Below, the table shows the minimum direct gap, ionisation energy and electron affinity of 8 films that contain selenium, as we calculate them with HSE06@PBE in GPAW 26.7.0. The crystal structures come from an earlier relaxation with r2SCAN.

```json
[
  {"crystal": "Cd2SeS(11-20)", "crystal structure": "P3m1", "film": "8.4 Å", "minimum direct gap (eV)": 2.522, "ionisation energy (eV)": 6.578, "electron affinity (eV)": 4.06},
  {"crystal": "GeSnTeSe(11-20)", "crystal structure": "R3m", "film": "6.3 Å", "minimum direct gap (eV)": 1.297, "ionisation energy (eV)": 5.018, "electron affinity (eV)": 4.05},
  {"crystal": "ZnCdSe2(11-20)", "crystal structure": "P3m1", "film": "8.3 Å", "minimum direct gap (eV)": 2.601, "ionisation energy (eV)": 6.446, "electron affinity (eV)": 3.84},
  {"crystal": "GeSn2Te2Se(11-20)", "crystal structure": "P3m1", "film": "4.3 Å", "minimum direct gap (eV)": 1.615, "ionisation energy (eV)": 5.034, "electron affinity (eV)": 3.67},
  {"crystal": "Ag4TeSe(010)", "crystal structure": "Pc", "film": "4.3 Å", "minimum direct gap (eV)": 2.155, "ionisation energy (eV)": 5.673, "electron affinity (eV)": 3.64},
  {"crystal": "Cd3Se2S(100)", "crystal structure": "Imm2", "film": "4.3 Å", "minimum direct gap (eV)": 2.807, "ionisation energy (eV)": 6.410, "electron affinity (eV)": 3.60},
  {"crystal": "Zn2CdSeS2(100)", "crystal structure": "I-4m2", "film": "4.0 Å", "minimum direct gap (eV)": 3.244, "ionisation energy (eV)": 6.521, "electron affinity (eV)": 3.28},
  {"crystal": "MgSe(001)", "crystal structure": "rock salt", "film": "10.9 Å", "minimum direct gap (eV)": 3.271, "ionisation energy (eV)": 5.923, "electron affinity (eV)": 2.99}
]
```

At 4.06 eV, the electron affinity of Cd2SeS(11-20) is the largest electron affinity in the table. The smallest electron affinity belongs to MgSe(001), with 2.99 eV. Most crystals follow one pattern here: the larger the minimum direct gap, the smaller the electron affinity. Cd2SeS(11-20) does not follow this trend. Its minimum direct gap is larger than that of GeSn2Te2Se(11-20) (2.522 eV against 1.615 eV), but its electron affinity is larger (4.06 eV against 3.67 eV).